Band gaps of crystals of space group Pm that contain selenium

Below are 6 crystals of space group Pm that contain selenium. The band gaps in the table come from LDA calculations run in GPAW. These runs start from structures that had already been relaxed with rev-vdW-DF2. The calculations do not produce the mean atomic mass. It is taken from the formula.

| crystal | band gap (eV) | mean atomic mass (u) |
|---|---|---|
| Ge8Te2Se3S3 | 0.3 | 73 |
| TaNbCr2Se8 | 0.0 | 84 |
| Sn8Te2Se3S3 | 0.3 | 96 |
| W3MoTe2Se6 | 0.8 | 115 |
| Pb8Te2Se3S3 | 0.3 | 140 |
| SnPb3Te2Se2 | 0.2 | 144 |

Sorting by mean atomic mass does not put the band gap in any recognizable order.

LDA band gaps are usually smaller than measured values. Calculations of this kind do not show whether all of these crystals can be made, and some of them exist only on paper.